Calculated estimated Vickers hardness and elastic constant C12 of crystals that contain silicon

The table lists the estimated Vickers hardness and elastic constant C12 of 6 crystals that contain silicon, as calculated with PBEsol in ABINIT 10.8.3.

```
crystal    structure  estimated Vickers hardness (GPa)  C12 (GPa)
SiSn     zinc blende                               5.8       43.4
SiGe     zinc blende                               8.7       52.3
SiSn           P-6m2                               5.4       40.3
Si5Sn3         P-4m2                               6.2       28.9
SiC      zinc blende                              28.4      136.9
SiGe           P-6m2                               8.5       45.3
```

The estimated Vickers hardness broadly follows the elastic constant C12: where the elastic constant C12 is higher, the estimated Vickers hardness is mostly higher too. One exception concerns SiSn (zinc blende) and Si5Sn3. The elastic constant C12 is higher for SiSn (zinc blende) (43.4 GPa) than for Si5Sn3 (28.9 GPa), while the estimated Vickers hardness of SiSn (zinc blende), at 5.8 GPa, is lower than that of Si5Sn3, at 6.2 GPa.